## Calculated maximum atomic spin moment and substitution energy of point defects in crystals that contain oxygen

For 11 point defects in crystals that contain oxygen, the maximum atomic spin moment and substitution energy given below were obtained from PBEsol calculations performed with VASP.

| crystal | crystal structure | defect | max. spin moment of an atom (μB) | substitution energy (eV) |
|---|---|---|---|---|
| Hf2GeO6 | C222 | B-doped, cell of 36 atoms | 0.183 | 0.54 |
| HfNb3O6 | R-3 | Br-doped, cell of 40 atoms | 0.255 | 4.87 |
| MgZnO2 | R-3m | N-doped, −1.5% biaxial strain in the (0001) plane, cell of 52 atoms | 0.330 | 5.17 |
| ZrO2 | P4_2/nmc | Au-doped, cell of 48 atoms | 0.352 | 12.11 |
| Al2O3 | R-3c | As-doped, cell of 40 atoms | 0.353 | 11.60 |
| LiNbO3 | R3c | La-doped, cell of 40 atoms | 0.418 | 4.39 |
| KNaTa2O6 | P4/mmm | N-doped, cell of 40 atoms | 0.460 | 5.22 |
| Ti2ZnCdO6 | R3 | Cu-doped, cell of 40 atoms | 0.601 | 2.38 |
| Sr2NiTeO6 | I4/m | Lu-doped, cell of 30 atoms | 1.398 | -1.00 |
| Ba6Ni5O15 | R32 | Au-doped, cell of 26 atoms | 1.458 | 2.99 |
| GdTaO4 | C2/c | N-doped, cell of 24 atoms | 6.787 | 5.41 |

The highest substitution energy in the table is that of Au-doped ZrO2, at 12.11 eV, whereas Lu-doped Sr2NiTeO6, at -1.00 eV, has the lowest. A comparison of the substitution energy with the maximum atomic spin moment reveals no clear trend for the crystals listed.